Let me start with what is in the table: 12 sheets that contain selenium and their ionisation energy, electron affinity and layer spacing, each value from a VASP calculation with PBE+D3(BJ).

| crystal | form | ionisation energy (eV) | electron affinity (eV) | layer spacing (Å) |
|---|---|---|---|---|
| BiSbTe2Se | 2 layers | 4.9 | 4.47 | 9.91 |
| PtSe2 | 2 layers | 4.8 | 4.58 | 4.98 |
| HfSe2 | 5 layers | 5.4 | 5.09 | 6.08 |
| GaSe | turned 180°, Se over Se | 5.6 | 3.91 | 8.59 |
| Sb4Te4SeS | 2 layers | 4.7 | 4.31 | 9.77 |
| MoSe2 | 4 layers | 4.9 | 4.08 | 6.35 |
| Sc2CdSe4 | parallel, Se over Sc | 5.4 | 4.12 | 12.78 |
| Bi2Te2Se | 2 layers | 5.1 | 4.56 | 9.92 |
| ZnSe | 2 layers | 5.8 | 3.78 | 5.32 |
| WSeS | 3 layers | 4.9 | 3.85 | 6.25 |
| Pt3SnSe6S2 | 2 layers | 5.3 | 4.64 | 5.30 |
| WSe2 | 5 layers | 4.8 | 3.83 | 6.40 |

There is no obvious connection in this table between the electron affinity of a crystal and its layer spacing. On average, the 3 crystals that contain tellurium come to a layer spacing of 9.87 Å, while the remaining crystals average 6.89 Å.